Below are calculated mean nearest-neighbour distance and maximum atomic spin moment for 8 crystals of three elements. The calculations used PBEsol and ran in VASP. One column needs no calculation. The mean atomic mass comes straight from the formula.

| crystal | mean atomic mass (u) | mean nearest-neighbour distance (Å) | max. spin moment of an atom (μB) |
|---|---|---|---|
| KGdS2 (R-3m) | 65 | 2.86 | 6.776 |
| CrAgS2 (R-3m) | 56 | 2.34 | 2.779 |
| EuAl3Ga (I-4m2) | 61 | 2.71 | 6.543 |
| GdGa3B3 (R3m) | 57 | 1.96 | 6.608 |
| MnWB8 (P2/m) | 33 | 1.82 | 0.618 |
| FeCo3Ni (Cm) | 58 | 2.44 | 2.470 |
| Fe6GeAs (R-3m) | 60 | 2.42 | 2.559 |
| V3WO8 (Cmmm) | 39 | 1.92 | 1.379 |

- In most cases, the crystal with the larger maximum atomic spin moment also has the higher mean atomic mass.
- Not every crystal fits. CrAgS2 has a larger maximum atomic spin moment than FeCo3Ni, 2.779 μB against 2.470 μB. Yet its mean atomic mass is lower, 56 u against 58 u.
- A further case involves GdGa3B3 and Fe6GeAs. With a maximum atomic spin moment of 6.608 μB, GdGa3B3 is ahead of Fe6GeAs, which has 2.559 μB. But the mean atomic mass of GdGa3B3 comes to 57 u, and that of Fe6GeAs to 60 u. So the mean atomic mass of GdGa3B3 is lower.